## Elastic constant C13 and transverse speed of sound for a set of crystals of space group P-6m2

Calculations with LDA in CP2K 2026.2 give the elastic constant C13 and transverse speed of sound of the 10 crystals of space group P-6m2 listed here.

| crystal | C13 (GPa) | transverse speed of sound (km/s) |
|---|---|---|
| SiSn | 25 | 3.0 |
| SiGe | 29 | 3.9 |
| SiC | 32 | 7.4 |
| LaAlGa | 42 | 3.1 |
| Fe3Ge2 | 84 | 3.2 |
| ScAlIn2O6 | 125 | 3.6 |
| Cr3Ge2 | 126 | 3.1 |
| ScAlBi2O6 | 134 | 2.7 |
| AlGaIn2O6 | 146 | 3.7 |
| ZrMoN2 | 243 | 4.1 |

Of the crystals in the table, SiC has the highest transverse speed of sound at 7.4 km/s, and ScAlBi2O6 has the lowest, at 2.7 km/s. The transverse speed of sound does not follow the elastic constant C13 in any clear way for these crystals. A mean transverse speed of sound of 4.8 km/s is found for the 3 crystals that contain silicon, against 3.4 km/s for all other entries.